**Computed density and volume per atom for crystals of three elements**

This table gives calculated density and volume per atom for 15 crystals of three elements. The calculations used PET-OMAD-S and were run in UPET. The mean atomic mass is not a calculated result but follows directly from the chemical formula.

| crystal | density (g/cm³) | volume per atom (Å³) | mean atomic mass (u) |
|---|---|---|---|
| ZrTi3O8 (I-42m) | 4.98 | 10.087 | 30.2 |
| ZrTi2N3 (Immm) | 6.22 | 10.185 | 38.2 |
| SiSnC2 (Pmm2) | 4.62 | 15.352 | 42.7 |
| Rb2MoO4 (C2/m) | 3.92 | 20.008 | 47.3 |
| ScSiGe (I-4m2) | 4.48 | 17.982 | 48.6 |
| TiVCo2 (Pmm2) | 7.52 | 11.965 | 54.2 |
| Al2GaAs3 (Cmc2_1) | 4.22 | 22.856 | 58.1 |
| NiPtSi2 (Pm) | 9.61 | 13.391 | 77.5 |
| RbAuO2 (Cmcm) | 6.04 | 21.602 | 78.6 |
| Sn2AsP (P4/mmm) | 6.44 | 22.140 | 85.8 |
| CaInSb (R3m) | 5.03 | 30.459 | 92.2 |
| Ti2CdPb (P4/mmm) | 9.16 | 18.824 | 103.8 |
| Nb6InPb (Pm-3) | 9.88 | 18.477 | 109.9 |
| Cd5HgTe6 (P31m) | 6.16 | 34.320 | 127.4 |
| SrPbTe2 (P4/mmm) | 6.55 | 34.856 | 137.5 |

The largest volume per atom belongs to SrPbTe2 (34.856 Å³), the smallest to ZrTi3O8 (10.087 Å³). There is a general tendency for the mean atomic mass to be higher when the volume per atom is larger. The tendency does not hold for Al2GaAs3 and Nb6InPb: Al2GaAs3 has the larger volume per atom of the two, 22.856 Å³ against 18.477 Å³, but its mean atomic mass, 58.1 u, is lower than that of Nb6InPb, 109.9 u. The comparison of Rb2MoO4 with NiPtSi2 also runs against the tendency. With a volume per atom of 20.008 Å³, compared with 13.391 Å³ for NiPtSi2, Rb2MoO4 has the larger volume per atom of the two, but its mean atomic mass is lower: 47.3 u against 77.5 u. The 4 crystals that contain titanium have a mean volume per atom of 12.765 Å³, compared with 22.858 Å³ for the rest.